### Table of ionisation energy, band gap and electron affinity for single layers that contain sulfur

Below are 16 single layers that contain sulfur with their ionisation energy, band gap and electron affinity. All values were calculated with r2SCAN using GPAW 26.7.0.

```
crystal        ionisation energy (eV)  band gap (eV)  electron affinity (eV)
Pb4SeS3                           4.6            2.0                   2.628
Pb8Se5S3                          4.6            1.8                   2.814
W3Se4S2                           5.5            1.7                   3.771
Ga2InSe2S                         6.1            2.3                   3.856
Al2In2SeS3                        6.5            2.6                   3.898
W2MoSe2S4                         5.8            1.7                   4.056
Pd2Pt2TeSe4S3                     5.6            1.5                   4.093
In3TeSeS                          6.1            1.9                   4.143
CdS                               5.4            1.2                   4.227
W2MoS6                            6.0            1.7                   4.274
Pt3Se4S2                          6.0            1.6                   4.449
Hf4Te7S                           4.9            0.2                   4.714
Ge2Sb2S5                          5.5            0.8                   4.766
GeSnS4                            6.8            1.3                   5.574
ZrSn2Se5S                         6.3            0.7                   5.597
ZrSn2S6                           7.0            1.4                   5.646
```

There is a general tendency here: the electron affinity is mostly smaller where the band gap is larger. Not every pair fits. The band gap of ZrSn2S6 is larger than that of Hf4Te7S (1.4 eV against 0.2 eV), and still the electron affinity of ZrSn2S6 is larger (5.646 eV against 4.714 eV).

The 3 crystals that contain tin have a mean electron affinity of 5.606 eV, the others one of 3.976 eV. The electron affinity ranges from 2.628 eV for Pb4SeS3 up to 5.646 eV for ZrSn2S6.